### Computed lattice parameter c and elastic constant C44 of crystals with the wurtzite structure

Below are the lattice parameter c and elastic constant C44 of 8 crystals with the wurtzite structure. All values come from MACE-MPA-0 calculations run in MACE.

```
crystal,c (Å),C44 (GPa)
GaSb,7.13,23.15
InAs,7.18,19.78
InN,5.79,49.40
BeO,4.43,101.09
GaN,5.25,83.62
AlN,5.03,101.36
ZnS,6.31,26.19
BN,4.18,257.97
```

- Crystals with a higher elastic constant C44 tend to have a smaller lattice parameter c, though not in every case.
- For AlN against BeO it works the other way: the higher elastic constant C44 belongs to AlN (101.36 GPa against 101.09 GPa), but the lattice parameter c of AlN is larger (5.03 Å against 4.43 Å).
- On average, the elastic constant C44 is 123.09 GPa for the 4 crystals that contain nitrogen and 42.55 GPa for all others.